Below are 9 single layers. The maximum atomic spin moment and electron affinity shown for them are r2SCAN results from VASP. The geometries were fixed in advance. They had been relaxed with PBE.

```json
[
  {"crystal": "CrSBr", "max. spin moment of an atom (μB)": 3.07, "electron affinity (eV)": 5.58},
  {"crystal": "CrCl3", "max. spin moment of an atom (μB)": 2.92, "electron affinity (eV)": 5.00},
  {"crystal": "MnCl3", "max. spin moment of an atom (μB)": 4.46, "electron affinity (eV)": 6.38},
  {"crystal": "FeCl3", "max. spin moment of an atom (μB)": 3.99, "electron affinity (eV)": 6.47},
  {"crystal": "Cr3CoS4Br4", "max. spin moment of an atom (μB)": 3.04, "electron affinity (eV)": 5.88},
  {"crystal": "CrBr3", "max. spin moment of an atom (μB)": 3.06, "electron affinity (eV)": 4.94},
  {"crystal": "CoNiBr4", "max. spin moment of an atom (μB)": 2.59, "electron affinity (eV)": 5.22},
  {"crystal": "CrCoS2Br2", "max. spin moment of an atom (μB)": 2.98, "electron affinity (eV)": 5.80},
  {"crystal": "NiPSe2S", "max. spin moment of an atom (μB)": 1.35, "electron affinity (eV)": 4.74}
]
```

Put the electron affinity next to the maximum atomic spin moment. Where the electron affinity is larger, the maximum atomic spin moment is mostly larger as well. Not every pair follows this. For Cr3CoS4Br4, the electron affinity is 5.88 eV, above the 5.58 eV of CrSBr. But the maximum atomic spin moment of Cr3CoS4Br4 is 3.04 μB, which is smaller than the 3.07 μB of CrSBr. In the table, MnCl3 has the largest maximum atomic spin moment. That value is 4.46 μB. At the other end sits NiPSe2S, with 1.35 μB.